## Crystals that contain platinum: computed density and mean nearest-neighbour distance

For 10 crystals that contain platinum, the density and mean nearest-neighbour distance were computed with PET-MAD-S 1.6 in UPET. The table shows them. The mean atomic mass column comes from the formula, not from the calculations.

```
crystal    structure  density (g/cm³)  mean atomic mass (u)  mean nearest-neighbour distance (Å)
LaInPt         P-62m             10.4                   150                               2.9512
La3Pt3Sb4      I-43d              9.8                   149                               2.8774
ZnCd2Pt         Pmm2             11.6                   121                               2.7768
PtRu2           C2/c             15.7                   132                               2.6822
PtRu3           Imm2             14.9                   125                               2.6587
Pt3Te2Se4       C2/m              8.9                   128                               2.5701
TiPtMo2     P4_2/mmc             11.5                   109                               2.5484
Pt2Si3      P6_3/mmc              9.9                    95                               2.4633
PdPtSiGe      P2_1/m             10.7                   101                               2.4570
K2PtH6         Fm-3m              3.5                    31                               1.9205
```

There is a tendency for the mean nearest-neighbour distance to be larger in crystals whose mean atomic mass is higher. Compare Pt3Te2Se4 with ZnCd2Pt: mean atomic mass 128 u against 121 u, mean nearest-neighbour distance 2.5701 Å against 2.7768 Å. The mean atomic mass of Pt3Te2Se4 is higher, and still its mean nearest-neighbour distance is smaller. Of the crystals in the table, LaInPt has the largest mean nearest-neighbour distance, 2.9512 Å, and K2PtH6 the smallest mean nearest-neighbour distance, 1.9205 Å.